# Crystals that contain phosphorus: band gap and effective hole mass

We calculate the band gap and effective hole mass of 15 crystals that contain phosphorus. We use PBE+D3(BJ) and run the calculations in CP2K. The table below shows the results. All structures are first relaxed with PBEsol. Only then do we compute the values. The column of mean atomic mass needs no calculation. The formula determines it. Calculations like these leave open whether each crystal can actually be made. A few may exist only on paper.

| crystal | structure | mean atomic mass (u) | band gap (eV) | hole mass (mₑ) |
|---|---|---|---|---|
| Al8As7P | P3m1 | 48.2 | 1.73 | 0.30 |
| Al4GaAsP4 | I-4 | 37.6 | 1.65 | 0.30 |
| GaP | zinc blende | 50.3 | 1.61 | 0.21 |
| Al5As2P3 | R3m | 37.8 | 1.41 | 0.31 |
| BP | zinc blende | 20.9 | 1.36 | 0.28 |
| Ga3BP4 | P-43m | 43.0 | 1.19 | 0.31 |
| AlGa2As2P | Pm | 57.9 | 1.11 | 0.16 |
| Al4InAs3P2 | R3m | 50.9 | 0.84 | 0.28 |
| AlIn4AsP4 | Imm2 | 68.5 | 0.79 | 0.15 |
| Li3P | P6_3/mmc | 12.9 | 0.72 | 0.65 |
| GaB3P4 | P-43m | 28.3 | 0.46 | 0.25 |
| B2SbP | R3m | 43.6 | 0.39 | 0.26 |
| GaBP2 | P-4m2 | 35.6 | 0.37 | 0.24 |
| Ga3In3As2P4 | Cm | 68.9 | 0.37 | 0.11 |
| Al3Ga3Sb5P | Cm | 77.5 | 0.36 | 0.12 |

Li3P has the largest effective hole mass in the table, at 0.65 mₑ. Ga3In3As2P4 has the smallest, at 0.11 mₑ. As a rule, a larger effective hole mass comes with a lower mean atomic mass. The rule is a tendency, not a law. An exception is Al8As7P against GaBP2. Its effective hole mass is larger (0.30 mₑ against 0.24 mₑ), yet its mean atomic mass is higher (48.2 u against 35.6 u).